## Crystals that contain iridium: volume per atom and formation energy

The workflow computed volume per atom and formation energy for 7 crystals that contain iridium. It used PW91 as the method and SIESTA 5.4.2 as the program. The results are collected in the following table. The column for mean atomic mass does not come from the calculations. It is derived from the formula of each crystal.

```
crystal        structure  volume per atom (Å³)  mean atomic mass (u)  formation energy (eV/atom)
PdPtIr2Si2Ge2         Pm                 15.74                110.92                     -0.4786
CuIr              P4/mmm                 13.47                127.88                      0.2717
PtIr3Si2Ge2           Pm                 15.64                121.65                     -0.4592
IrMo                Pmma                 14.98                144.09                     -0.3417
Co2Ni4PtIrSi8         Cm                 12.98                 60.29                     -0.5262
Sr2TiIrS6           I4/m                 21.03                 60.77                     -1.3253
IrW2MoO8            Cmm2                 11.30                 65.32                     -1.8034
```

As a rule, the mean atomic mass is higher in crystals whose formation energy is higher. Compare Co2Ni4PtIrSi8 with IrW2MoO8. The formation energy is -0.5262 eV/atom for Co2Ni4PtIrSi8 and -1.8034 eV/atom for IrW2MoO8, so it is higher for Co2Ni4PtIrSi8. The mean atomic mass is 60.29 u for Co2Ni4PtIrSi8 and 65.32 u for IrW2MoO8, which is lower for Co2Ni4PtIrSi8. For CuIr, the formation energy is 0.2717 eV/atom. No other crystal in the table reaches this value. At the other end, IrW2MoO8 has the lowest formation energy, -1.8034 eV/atom.